**Computed distance to the site's neighbours, maximum gap near the Fermi level and change in volume per atom for silicon-doped crystals**

We computed the distance to the site's neighbours, maximum gap near the Fermi level and change in volume per atom of 8 silicon-doped crystals at the r2SCAN level in the unnamed plane-wave code, and the table gathers the values.

```
crystal,crystal structure,defect,mean distance to neighbours (Å),max. gap near the Fermi level (eV),change in volume (%)
AlN,wurtzite,"Si-doped, cell of 48 atoms",1.78,4.82,0.156
Ta2O5,Cmmm,"Si-doped, cell of 28 atoms",1.71,1.97,2.808
NiO,R-3m,"Si-doped, cell of 28 atoms",1.81,1.78,0.528
CdS,zinc blende,"Si-doped, cell of 32 atoms",2.53,1.05,0.246
Al3Ga2As5,R3m,"Si-doped, cell of 30 atoms",2.41,0.97,0.226
Ga5InN6,P3m1,"Si-doped, cell of 36 atoms",1.79,0.71,-0.393
Cu2ZnSnS4,I-42m,"Si-doped, cell of 32 atoms",2.17,0.54,-2.462
CuSbS2,Pnma,"Si-doped, cell of 32 atoms",2.43,0.35,-0.283
```

Crystals with a larger change in volume per atom tend to have a larger maximum gap near the Fermi level as well, though not necessarily without exceptions. Si-doped NiO and Si-doped AlN run against this pattern. Si-doped NiO has the larger change in volume per atom (0.528 % vs. 0.156 %), and still its maximum gap near the Fermi level, 1.78 eV, is smaller than the 4.82 eV found for Si-doped AlN. Splitting the table, we find a mean maximum gap near the Fermi level of 0.65 eV for the 3 crystals that contain sulfur and of 2.05 eV for all others. At the top end of the maximum gap near the Fermi level values sits Si-doped AlN with 4.82 eV. At the bottom end is Si-doped CuSbS2 with 0.35 eV.